Below are the defect formation energy and gap between filled and empty levels of 15 oxygen vacancies. They were calculated with GPAW 26.7.0, using PBE.

```
crystal     crystal structure                                                                                defect  defect formation energy (eV)  gap between filled and empty levels (eV)
Bi2Se3O10                C2/c                                             O vacancy (site 2 of 5), cell of 29 atoms                          0.58                                      3.20
Al2O3                    C2/m                                             O vacancy (site 2 of 3), cell of 29 atoms                          1.11                                      3.54
HfO2                        –                                                    O vacancy, sheet, cell of 35 atoms                          1.80                                      1.27
Cs2HgO2                I4/mmm                    O vacancy, −2% biaxial strain in the (001) plane, cell of 24 atoms                          2.07                                      1.54
SiO2                 P4_2/mnm                  O vacancy, −3.6% biaxial strain in the (001) plane, cell of 23 atoms                          2.23                                      3.57
SiSn3O8                  Cmmm                                            O vacancy (next to 1 Si), cell of 23 atoms                          3.64                                      1.87
Sr2TiSnO6                C2/m                                             O vacancy (5-fold site), cell of 29 atoms                          3.85                                      2.13
ZrTi2Pb3O9               Cmm2                                            O vacancy (next to 2 Ti), cell of 29 atoms                          4.62                                      0.85
HfTiO4                   P2_1                                             O vacancy (site 4 of 4), cell of 23 atoms                          4.95                                      0.04
BaZnBO3F                  P-6                                                           O vacancy, cell of 27 atoms                          5.22                                      2.91
TaNbO5                     Pm                                             O vacancy (site 3 of 5), cell of 27 atoms                          5.36                                      0.32
Ca4Al6O13               I-43m                                             O vacancy (4-fold site), cell of 45 atoms                          5.80                                      1.45
La3YO6                   P3m1                                             O vacancy (site 2 of 6), cell of 29 atoms                          6.12                                      0.76
BaZrO3       cubic perovskite                                                           O vacancy, cell of 39 atoms                          6.49                                      0.00
Sr2CaO3                 P-3m1  O vacancy (next to 6 Sr), −2.4% biaxial strain in the (0001) plane, cell of 23 atoms                          6.54                                      0.30
```

Gap between filled and empty levels and defect formation energy tended to move in opposite directions: where the gap between filled and empty levels was larger, the defect formation energy was mostly lower. One exception was the O vacancy in BaZnBO3F: its gap between filled and empty levels was larger than that of the O vacancy in HfO2 (2.91 eV against 1.27 eV), yet its defect formation energy was higher (5.22 eV against 1.80 eV). The calculated defect formation energy was highest for the O vacancy in Sr2CaO3 (6.54 eV) and lowest for the O vacancy in Bi2Se3O10 (0.58 eV).

Only neutral defects were considered, with energies for atoms exchanged with the pure elements.